**Exercise: mean nearest-neighbour distance and work function for a set of films that contain gold**

The table below listed the mean nearest-neighbour distance and work function of 8 films that contain gold, all calculated with PBE in VASP.

```
crystal	crystal structure	film	mean nearest-neighbour distance (Å)	work function (eV)
MgAu(110)	CsCl type	14.0 Å	2.836	4.15
AuPt3(111)	Cu3Au type	9.3 Å	2.806	5.60
TiAu3(100)	I4/mmm	8.5 Å	2.779	4.70
Y2AlAu2Sn(10-10)	–	8 Å, Al at the surface	2.756	4.32
Au2Pd2Sn3Sb(10-10)	–	15 Å, Sb at the surface	2.755	4.60
Au5Pd3Pt2(11-20)	–	7 Å, Pt at the surface	2.743	5.09
AlAu4(311)	–	12 Å, Al at the surface	2.703	4.60
Cu3AuPt(001)	–	13 Å, Au at the surface	2.619	5.03
```

Reading down the column, we found the largest mean nearest-neighbour distance for MgAu(110) (2.836 Å) and the smallest mean nearest-neighbour distance for Cu3AuPt(001) (2.619 Å). We found no clear connection between work function and mean nearest-neighbour distance among these crystals.